For each of 12 point defects in crystals that contain silicon, the table shows the maximum shift of a host atom, defect formation energy and outward shift of the neighbours. These are calculated values (PET-OMat-S, UPET 0.3.1).

```
crystal      crystal structure                                                       defect  max. shift of a host atom (Å)  defect formation energy (eV)  mean outward shift of neighbours (Å)
SiGe                      P3m1  Ge-on-Si antisite (next to 1 Ge and 3 Si), cell of 24 atoms                          0.047                          0.02                                  0.04
MoSiGe                    I4mm                                 Si vacancy, cell of 26 atoms                          0.163                          1.79                                  0.01
NiPdSi2                 P2_1/m                   Si vacancy (8-fold site), cell of 31 atoms                          0.135                          1.06                                  0.01
CoNi3Si8                  R-3m                   Si vacancy (site 1 of 4), cell of 35 atoms                          0.038                          1.23                                  0.00
TiSi2                     Cmcm                   Si vacancy (8-fold site), cell of 29 atoms                          0.114                          1.31                                 -0.03
ZrSi                      Pnma                                 Zr vacancy, cell of 31 atoms                          0.093                          3.69                                 -0.06
CdSiSnO5                  C2/c                                 Si vacancy, cell of 47 atoms                          0.895                         11.89                                 -0.07
Ni3PdSi2Ge2                 Pm                                 Pd vacancy, cell of 31 atoms                          0.290                          1.87                                 -0.09
Si5Ge                    I-4m2                   Si vacancy (site 1 of 3), cell of 29 atoms                          0.354                          3.21                                 -0.24
Si2GeC                    P3m1             C-on-Ge antisite (site 1 of 2), cell of 32 atoms                          0.627                         -1.03                                 -0.33
Si4Ge5Sn                   R3m                   Ge vacancy (site 2 of 5), cell of 29 atoms                          2.171                          2.52                                 -0.63
SiGe6Sn5                  P31m                   Sn vacancy (site 2 of 2), cell of 35 atoms                          2.445                          1.89                                 -0.75
```

The maximum shift of a host atom mostly goes down as the outward shift of the neighbours goes up. The Si vacancy in MoSiGe and the Zr vacancy in ZrSi go against this. The Si vacancy in MoSiGe has the larger outward shift of the neighbours (0.01 Å against -0.06 Å), yet its maximum shift of a host atom is larger (0.163 Å against 0.093 Å).

The Si vacancy in CdSiSnO5 and the Si vacancy in Si5Ge are another exception. The Si vacancy in CdSiSnO5 has the larger outward shift of the neighbours (-0.07 Å against -0.24 Å), yet its maximum shift of a host atom is larger than that of the Si vacancy in Si5Ge: 0.895 Å against 0.354 Å. The largest outward shift of the neighbours belongs to the Ge-on-Si antisite in SiGe (0.04 Å), the smallest outward shift of the neighbours to the Sn vacancy in SiGe6Sn5 (-0.75 Å). In the table, 3 crystals contain tin. Their mean outward shift of the neighbours is -0.48 Å, compared with -0.08 Å for the rest. These energies are for neutral defects, taking the pure elements as the source and sink of atoms.